Net spin moment per atom, formation energy and band gap for a set of crystals that contain fluorine

The table lists the net spin moment per atom, formation energy and band gap of 8 crystals that contain fluorine, calculated with PBEsol in GPAW. Of the quantities in the table, the mean atomic mass alone is fixed by the formula and is not a calculated result.

```
crystal      structure  net moment per atom (μB)  mean atomic mass (u)  formation energy (eV/atom)  band gap (eV)
RbFeF4          P4/mmm                     0.000                 36.22                      -2.391           1.15
CuBiF4            Cmmm                     0.000                 58.09                      -1.747           0.00
BaMnAsF         P4/nmm                     0.000                 71.55                      -1.830           0.48
VInTl2F6         Fm-3m                     0.200                 68.85                      -2.094           0.00
Cs4CdNi3F12       R-3m                     0.300                 52.41                      -2.212           1.14
Cs2MnF6          Fm-3m                     0.333                 48.31                      -2.708           2.54
K3CoF6           Fm-3m                     0.400                 29.02                      -2.385           0.00
FeNiF4            Cmmm                     1.000                 31.75                      -1.720           0.00
```

RbFeF4 and K3CoF6 have nearly the same formation energy (-2.391 eV/atom and -2.385 eV/atom) but clearly different band gaps (1.15 eV and 0.00 eV). Formation energy and band gap are negatively correlated in this set: crystals whose formation energy is higher mostly have a smaller band gap. BaMnAsF and K3CoF6 run counter to this tendency. With -1.830 eV/atom, BaMnAsF has a higher formation energy than K3CoF6 with -2.385 eV/atom, but a larger band gap: 0.48 eV compared with 0.00 eV.